**Crystals of space group C2/m: net spin moment per atom and formation energy**

For 13 crystals of space group C2/m, we calculated net spin moment per atom and formation energy with PBE, using VASP 6.6.1. The results are given in the following table. Only the mean atomic mass is not a calculated quantity here. It is fixed by the formula.

```
crystal	net moment per atom (μB)	mean atomic mass (u)	formation energy (eV/atom)
Na2FeCoF6	0.700	27.47	-2.198
Li3Ti2SbO6	0.167	27.86	-2.103
FeSi	0.540	41.97	-0.347
V3MnP3	0.000	42.96	-0.756
V9Al2Ga10	0.000	57.60	-0.181
Ni11Mo6C5	0.000	58.24	0.009
Ti6CoAs4	0.000	58.71	-0.855
Co3Cu	1.230	60.09	0.104
VMn3As3	1.088	62.93	-0.230
FeNiAs6	0.000	70.51	-0.240
V4Au2Si5Sn2	0.010	75.04	0.011
Ni2Au	0.358	104.79	0.141
La4Co2Sn5	0.000	115.19	-0.620
```

For these crystals, knowing the formation energy says little about the net spin moment per atom.